# Computed values for crystals that contain sulfur: density, formation energy and volume per atom

For 9 crystals that contain sulfur, the density, formation energy and volume per atom were calculated with PBEsol using GPAW, and the results are collected in the following table. The column for mean atomic mass comes from the chemical formula alone and not from the calculations.

| crystal | mean atomic mass (u) | density (g/cm³) | formation energy (eV/atom) | volume per atom (Å³) |
|---|---|---|---|---|
| Cd2TeS (P3m1) | 96.12 | 5.499 | −0.4613 | 29.0 |
| Pb3TeSeS (P3m1) | 143.37 | 8.248 | −0.4720 | 28.9 |
| ZnPbS2 (P6_3mc) | 84.17 | 5.484 | −0.5040 | 25.5 |
| MgCd2SeS2 (Imm2) | 65.37 | 4.343 | −0.8517 | 25.0 |
| CaTiSb2S6 (R3) | 52.38 | 3.798 | −0.9273 | 22.9 |
| ScTaPb2S6 (Fm-3m) | 83.27 | 6.098 | −0.8178 | 22.7 |
| NaLiTaNbS6 (R3) | 49.61 | 3.993 | −1.0363 | 20.6 |
| Cu4SO (P-43m) | 50.37 | 5.314 | −0.1957 | 15.7 |
| ZrTiS2O2 (Cmmm) | 39.20 | 4.254 | −2.1548 | 15.3 |

Among the crystals in the table, Cu4SO has the highest formation energy, at −0.1957 eV/atom, and ZrTiS2O2 the lowest, at −2.1548 eV/atom. In general, the density is higher where the formation energy is higher, with some exceptions. A case that does not fit is that of Cu4SO and ScTaPb2S6. The formation energy is −0.1957 eV/atom for Cu4SO and −0.8178 eV/atom for ScTaPb2S6, and the density is 5.314 g/cm³ and 6.098 g/cm³, so the crystal with the higher formation energy here has the lower density.